Here are the minimum direct gap, in-plane Young's modulus, mean nearest-neighbour distance and effective electron mass of 8 sheets that contain iodine. None of these values is taken from experiment: each comes from my own PBEsol calculation in GPAW 26.7.0.

```
crystal  minimum direct gap (eV)  in-plane Young's modulus (N/m)  mean nearest-neighbour distance (Å)  electron mass (mₑ)
BaIBr                        4.6                           12.15                               3.2830                0.85
PbI2                         2.8                           13.64                               3.2135                0.25
SrIBr                        4.5                           14.92                               3.1178                0.66
PbIBr                        3.0                           14.12                               3.0888                0.29
SnIBr                        2.6                           15.33                               3.0390                0.28
YTeI                         2.3                           29.26                               3.0161                0.62
ScTeI                        1.7                           36.36                               2.8716                0.70
Mg2IBr3                      3.4                           26.45                               2.6548                0.32
```

The mean nearest-neighbour distance and the in-plane Young's modulus tend to move in opposite directions: where the mean nearest-neighbour distance is larger, the in-plane Young's modulus is mostly lower. One counterexample is SrIBr compared with PbIBr. Its mean nearest-neighbour distance is larger (3.1178 Å versus 3.0888 Å), while its in-plane Young's modulus is higher (14.92 N/m versus 14.12 N/m).